The table lists the net spin moment per atom, work function and density of states near the Fermi level of 10 films that contain oxygen. All values were calculated with LDA in the unnamed plane-wave code.

```
crystal         crystal structure                     film  net moment per atom (μB)  work function (eV)  DOS within 0.2 eV of the Fermi level (states/eV per atom)
Hf2V2SeO7(010)                  –  13 Å, Se at the surface                     0.183               5.348                                                        0.6
CdNiO2(11-20)                P3m1                    8.1 Å                     0.488               4.878                                                        0.6
Hf2V2SO7(010)                   –   13 Å, S at the surface                     0.157               5.544                                                        0.5
NaFeO2(11-20)                R-3m                    5.7 Å                     0.543               3.458                                                        0.5
HfVO4(010)                      –   13 Å, O at the surface                     0.167               5.174                                                        0.5
Cd3NiO4(10-10)                  –  12 Å, Ni at the surface                     0.244               5.614                                                        0.5
TiAlO3(11-20)                 R3c                    7.4 Å                     0.200               3.959                                                        0.4
Li2FeNiO4(100)              I-4m2                    3.9 Å                     0.371               4.769                                                        0.4
TiVO4(010)                   Cmmm                   12.9 Å                     0.167               5.448                                                        0.4
Cd3CuO4(10-10)                  –  12 Å, Cu at the surface                     0.061               5.971                                                        0.4
```

Cd3CuO4(10-10) has the largest work function in the table, at 5.971 eV. NaFeO2(11-20) has the smallest, at 3.458 eV. In this table, the net spin moment per atom tends to be smaller where the work function is larger. Cd3NiO4(10-10) and HfVO4(010) do not fit the tendency. The work function is 5.614 eV for Cd3NiO4(10-10) and 5.174 eV for HfVO4(010). The net spin moment per atom is 0.244 μB for Cd3NiO4(10-10) and 0.167 μB for HfVO4(010), so the net spin moment per atom of Cd3NiO4(10-10) is larger. The 3 crystals that contain cadmium have a mean work function of 5.488 eV. The others have a mean of 4.814 eV.